For 12 films that contain tantalum, the mean nearest-neighbour distance and surface energy were computed with SevenNet-l3i5 using SevenNet, and the results are collected in the following table.

```
crystal         crystal structure    film  mean nearest-neighbour distance (Å)  surface energy (J/m²)
TiTaC2(11-20)                R-3m   9.3 Å                                2.132                  2.987
TaMo4(010)                   Fmmm   8.9 Å                                2.683                  2.418
TiTaAlC(11-20)              P-3m1   4.6 Å                                2.234                  2.346
TaCo3(0001)                  R-3m   4.1 Å                                2.441                  1.996
TaSi2(0001)                P6_222   8.8 Å                                2.598                  1.703
ScTaFeRu(110)                P4mm   6.6 Å                                2.568                  1.699
TiTaAl4(010)                 Amm2   5.8 Å                                2.763                  1.681
ScTaFeCo(110)                P4mm   6.5 Å                                2.514                  1.523
TaNO(001)                  P2_1/c  10.1 Å                                1.981                  1.516
LuTaO4(010)                  C2/c  10.9 Å                                1.942                  1.286
ZrTa(010)                    Cmmm   9.5 Å                                2.826                  1.057
ErTaO4(100)                 I-4m2   4.0 Å                                1.965                  0.594
```

Within this set, the surface energy cannot be inferred from the mean nearest-neighbour distance in any clear way. Separating the 3 crystals that contain titanium from the others gives mean surface energies of 2.338 J/m² and 1.532 J/m², respectively. The lowest surface energy was calculated for ErTaO4(100), 0.594 J/m², whereas TiTaC2(11-20) reaches the highest surface energy in the set, 2.987 J/m².